# Distance to the site's neighbours and substitution energy of silicon-doped crystals

Listed below are the distance to the site's neighbours and substitution energy of 18 silicon-doped crystals. All values were obtained from MACE-MPA-0 calculations in MACE.

| crystal | crystal structure | defect | mean distance to neighbours (Å) | substitution energy (eV) |
|---|---|---|---|---|
| AlGaIn2N4 | I-4 | Si-doped, cell of 32 atoms | 1.79 | -1.574 |
| AlGa2N3 | P3m1 | Si-doped, cell of 24 atoms | 1.80 | -0.936 |
| MnPTe3 | – | Si-doped, sheet, cell of 30 atoms | 2.44 | -0.786 |
| Ga3PN2 | P3m1 | Si-doped, cell of 36 atoms | 1.81 | -0.242 |
| Nb2GaC | P6_3/mmc | Si-doped, cell of 32 atoms | 2.99 | 0.057 |
| Nb2AlC | P6_3/mmc | Si-doped, −0.75% biaxial strain in the (0001) plane, cell of 32 atoms | 2.95 | 0.155 |
| Al2In2SbAs3 | R3m | Si-doped, cell of 32 atoms | 2.50 | 0.551 |
| AlAg | Pm | Si-doped, cell of 32 atoms | 2.86 | 0.581 |
| Al4C3 | R-3m | Si-doped, cell of 28 atoms | 1.81 | 0.732 |
| GaB2P3 | I-4m2 | Si-doped, cell of 30 atoms | 1.98 | 0.816 |
| GaInAsP | P3m1 | Si-doped, cell of 36 atoms | 2.44 | 0.848 |
| AlIn5Sb6 | Cm | Si-doped, cell of 24 atoms | 2.65 | 1.036 |
| In2AsP | C222 | Si-doped, +1% biaxial strain in the (110) plane, cell of 32 atoms | 2.58 | 1.165 |
| Li2Al3AgO6 | C2/m | Si-doped, cell of 36 atoms | 1.83 | 2.054 |
| AlGa2AsN2 | P3m1 | Si-doped, cell of 24 atoms | 2.31 | 2.171 |
| MgAl2O4 | Imma | Si-doped, cell of 28 atoms | 1.86 | 2.913 |
| Zr2HfCN2 | P-3m1 | Si-doped, cell of 24 atoms | 2.47 | 3.369 |
| YAlInN3 | P3m1 | Si-doped, cell of 24 atoms | 2.62 | 3.653 |

Sorting the crystals by substitution energy does not produce any clear ordering in distance to the site's neighbours. The substitution energy ranges from -1.574 eV for Si-doped AlGaIn2N4 to 3.653 eV for Si-doped YAlInN3. Defect energies are for the neutral charge state and for exchange of atoms with the elements in their pure form.